Point defects in crystals that contain selenium, change in volume per atom and distance to the site's neighbours from calculation

For 19 point defects in crystals that contain selenium, change in volume per atom and distance to the site's neighbours were computed at the PET-OMAD-S level using UPET and are summarized in the table.

```
crystal       crystal structure                      defect  change in volume (%)  mean distance to neighbours (Å)
SnSe                  rock salt                    12.5% Bi                 0.736                             2.98
AlInAg2Se4                  I-4  Si-doped, cell of 32 atoms                -0.122                             2.32
In2Cu2SeS3                   C2                      25% Hg                -0.235                             2.56
CdPbTeSe                    R3m                    14.3% Cl                -0.340                             3.14
Ta2Se8I                    I422  Te-doped, cell of 44 atoms                -2.196                             3.01
Bi2Sb4Te7Se2                 Cm                     14.3% I                 2.445                             3.23
Cd3SeS2                  I4/mmm                      25% As                 1.719                             2.77
Cd3Hg3TeSe5                P3m1                    16.7% In                 1.122                             2.81
Zn2SeS                    P-4m2  Al-doped, cell of 32 atoms                 0.455                             2.30
K4TeSe                     R-3m                     14.3% I                 2.029                             3.63
InCuSe2                   P-4m2  Pb-doped, cell of 32 atoms                 1.536                             2.84
LuSe                  rock salt   Y-doped, cell of 32 atoms                 0.310                             2.83
Zn2TeSe                    P3m1                    12.5% Al                 1.535                             2.57
InAgSe2                    R-3m  Te-doped, cell of 52 atoms                 0.809                             2.90
TlBiSeS                     R3m  Pt-doped, cell of 28 atoms                -2.257                             2.74
Cu3SbSe4                  I-42m  Zn-doped, cell of 32 atoms                 1.076                             2.45
SnPb4Se5                   R-3m                    8.33% Sb                -0.657                             2.92
PdSe                     P4_2/m  Sb-doped, cell of 32 atoms                 1.827                             2.72
Cu2ZnSnSe4                I-42m  Ge-doped, cell of 32 atoms                -0.044                             2.46
```

The distance to the site's neighbours ranges from 2.30 Å for Al-doped Zn2SeS to 3.63 Å for K4TeSe with 14.3% I. The data give no consistent trend linking change in volume per atom to distance to the site's neighbours.

The 3 crystals that contain zinc have a mean distance to the site's neighbours of 2.44 Å, against 2.87 Å for the remainder. Despite similar distance to the site's neighbours (2.74 Å for Pt-doped TlBiSeS, 2.72 Å for Sb-doped PdSe), the change in volume per atom differs markedly: -2.257 % against 1.827 %.